Change in volume per atom and distance to the site's neighbours of indium-doped crystals

Below you will find 14 indium-doped crystals, each with its change in volume per atom and distance to the site's neighbours as calculated in SevenNet with SevenNet-0.

| crystal | crystal structure | defect | change in volume (%) | mean distance to neighbours (Å) |
|---|---|---|---|---|
| LiTaGeO5 | C2/c | In-doped, cell of 32 atoms | 2.60 | 2.036 |
| Si2N2O | Cmc2_1 | In-doped, cell of 40 atoms | 3.32 | 2.064 |
| TiO2 | Pnnm | In-doped, −1.2% biaxial strain in the (100) plane, cell of 24 atoms | 2.24 | 2.126 |
| Mg3Zn2CdO6 | P3m1 | In-doped, cell of 36 atoms | 2.53 | 2.134 |
| SiC | Imm2 | In-doped, cell of 30 atoms | 3.17 | 2.225 |
| Mg2Hf3O8 | P6_3mc | In-doped, cell of 26 atoms | 4.13 | 2.231 |
| ZrHf2TiO8 | Pm | In-doped, cell of 24 atoms | 1.90 | 2.266 |
| AlGa2As3 | P6_3mc | In-doped, cell of 36 atoms | 1.22 | 2.626 |
| MnPt3 | Cu3Au type | In-doped, cell of 32 atoms | 1.03 | 2.838 |
| CuAg2Sn | Pmn2_1 | In-doped, cell of 32 atoms | -0.25 | 2.918 |
| GeSn4Te5 | I4 | In-doped, cell of 40 atoms | 0.39 | 3.186 |
| RhSn2 | I4/mcm | In-doped, cell of 24 atoms | -0.09 | 3.258 |
| TlPbI3 | Cmcm | In-doped, cell of 30 atoms | 0.31 | 3.277 |
| Tl | hcp | In-doped, −1% biaxial strain in the (0001) plane, cell of 36 atoms | -0.27 | 3.484 |

The distance to the site's neighbours is largest for In-doped Tl (3.484 Å) and smallest for In-doped LiTaGeO5 (2.036 Å). There is a tendency for a larger distance to the site's neighbours to go with a smaller change in volume per atom. It is a tendency, not a strict rule. The tendency does not hold for In-doped Mg2Hf3O8 and In-doped LiTaGeO5. Although In-doped Mg2Hf3O8 has a larger distance to the site's neighbours (2.231 Å against 2.036 Å), its change in volume per atom (4.13 %) is larger than that of In-doped LiTaGeO5 (2.60 %). Another pair that does not fit is In-doped SiC and In-doped TiO2. Although In-doped SiC has the larger distance to the site's neighbours, at 2.225 Å versus 2.126 Å, its change in volume per atom is larger: 3.17 % against 2.24 % for In-doped TiO2. The 6 crystals that contain oxygen have a mean distance to the site's neighbours of 2.143 Å, the others one of 2.977 Å.